Listed are 11 crystals that contain tin together with their band gap and mean nearest-neighbour distance. The values were calculated in VASP with r2SCAN.

```
crystal       structure  band gap (eV)  mean nearest-neighbour distance (Å)
ZnSnO2             I4mm            1.6                               2.0915
CdSnO3             Pnma            1.6                               2.1063
Si4Ge5Sn            I-4            0.8                               2.4228
SnPb5Se6           C2/m            0.4                               3.0540
Ba4Ti3SnS12        I4mm            0.2                               2.5380
AuSn2Sb2           C222            0.0                               2.8332
NaSn3        Cu3Au type            0.0                               3.3304
CaCu2Sn2         I4/mmm            0.0                               2.7470
GeSn                R3m            0.0                               2.6048
Sn4Te3S           Pm-3m            0.0                               3.1255
SnPbSe2          P4/mmm            0.0                               3.0453
```

Among the crystals listed, NaSn3 has the largest mean nearest-neighbour distance, at 3.3304 Å, and ZnSnO2 the smallest, at 2.0915 Å. Taken as a whole, the data suggest that a larger mean nearest-neighbour distance is usually accompanied by a smaller band gap. An exception is SnPb5Se6 compared with GeSn: its mean nearest-neighbour distance is larger, 3.0540 Å against 2.6048 Å, yet its band gap, 0.4 eV, is larger than the 0.0 eV of GeSn.